### Crystals of space group P6_3mc, calculated transverse speed of sound, elastic constant C13 and longitudinal speed of sound

Listed below are 7 crystals of space group P6_3mc together with their transverse speed of sound, elastic constant C13 and longitudinal speed of sound. All values were calculated with PBEsol using VASP 6.6.1.

| crystal | transverse speed of sound (km/s) | C13 (GPa) | longitudinal speed of sound (km/s) |
|---|---|---|---|
| LiCdSb | 1.698 | 19.36 | 3.353 |
| MgZnCdTe3 | 1.701 | 27.41 | 3.464 |
| ZnSe | 2.319 | 38.42 | 4.402 |
| CdHgS2 | 1.630 | 43.90 | 3.650 |
| CdS | 1.909 | 44.87 | 4.202 |
| ZnHgS2 | 1.898 | 47.86 | 3.953 |
| MoN | 5.032 | 241.43 | 8.559 |

A tendency can be seen for the elastic constant C13 to be higher in crystals whose longitudinal speed of sound is higher. This does not hold for every pair. ZnSe has a higher longitudinal speed of sound than ZnHgS2 (4.402 km/s against 3.953 km/s), but a lower elastic constant C13 (38.42 GPa against 47.86 GPa). A mean elastic constant C13 of 33.88 GPa is found for the 4 crystals that contain cadmium, compared with 109.24 GPa for the rest.